Below are the mean nearest-neighbour distance, density of states near the Fermi level and formation energy for 17 crystals that contain niobium, calculated with LDA as implemented in SIESTA. Unlike the other columns, the mean atomic mass is simply worked out from the formula.

| crystal | structure | mean atomic mass (u) | mean nearest-neighbour distance (Å) | DOS within 0.2 eV of the Fermi level (states/eV per atom) | formation energy (eV/atom) |
|---|---|---|---|---|---|
| HfNbO4 | P-4m2 | 55.90 | 2.05 | 0.656 | -3.3961 |
| NbV3SiC3 | Immm | 38.73 | 2.08 | 0.652 | -0.0737 |
| HfNb2O6 | I4/mmm | 51.14 | 2.14 | 0.901 | -3.2215 |
| Ca2NbSnO6 | P4/mmm | 38.78 | 2.15 | 0.324 | -2.8620 |
| TaNbCN | R3m | 74.97 | 2.17 | 0.297 | -1.1833 |
| Nb2C | CdI2 type | 65.94 | 2.17 | 0.502 | -0.5563 |
| NbPbO3 | cubic perovskite | 69.62 | 2.18 | 0.386 | -2.4264 |
| Hf2Nb3N5 | I4/mmm | 70.57 | 2.18 | 0.389 | -1.9634 |
| TaNbN | P4/nmm | 95.95 | 2.19 | 0.546 | -1.1208 |
| Ta3NbC4 | C2/m | 85.47 | 2.20 | 0.326 | -0.7160 |
| Ta2NbMoC4 | Cmm2 | 74.85 | 2.21 | 0.663 | -0.2757 |
| Hf2NbWC4 | C2/m | 85.22 | 2.21 | 0.310 | -0.7373 |
| ZrNbC2 | P4/mmm | 52.04 | 2.26 | 0.309 | -0.8097 |
| NbReTeS3 | P3m1 | 83.82 | 2.47 | 0.623 | -0.7407 |
| NbCo2Mo | Cmmm | 76.68 | 2.60 | 0.928 | -0.0704 |
| Nb2WMo2 | C2/m | 112.31 | 2.71 | 0.521 | -0.0777 |
| NbRhIr2 | P4/mmm | 145.06 | 2.72 | 0.418 | -0.6227 |

The mean nearest-neighbour distance spans from 2.05 Å for HfNbO4 up to 2.72 Å for NbRhIr2. Crystals with a larger mean nearest-neighbour distance tend to have a higher mean atomic mass as well, though the trend is not strict. This does not hold for ZrNbC2 and TaNbCN: the mean nearest-neighbour distance of ZrNbC2 is larger (2.26 Å compared with 2.17 Å), but its mean atomic mass is lower, 52.04 u against 74.97 u.